Calculated elastic constant C12 and Debye temperature of crystals that contain indium

This page collects calculated elastic constant C12 and Debye temperature for 8 crystals that contain indium. The calculations were carried out in the unnamed plane-wave code at the r2SCAN level.

| crystal | structure | C12 (GPa) | elastic Debye temperature (K) |
|---|---|---|---|
| In3Sb2P | I-4m2 | 23.84 | 221.1 |
| AlIn3Sb3P | R3m | 34.70 | 241.6 |
| In2Au | CdI2 type | 35.43 | 120.1 |
| InAs | wurtzite | 42.07 | 246.0 |
| Ga2InP3 | P6_3mc | 49.63 | 384.7 |
| In3BAs2P2 | R3m | 52.28 | 288.9 |
| AlIn3P3N | P3m1 | 58.53 | 343.3 |
| In6AsN5 | P31m | 90.37 | 346.9 |

Crystals with a higher Debye temperature tend to have a higher elastic constant C12 as well. This does not hold for every pair. Ga2InP3 has a higher Debye temperature than AlIn3P3N (384.7 K against 343.3 K), but a lower elastic constant C12 (49.63 GPa against 58.53 GPa).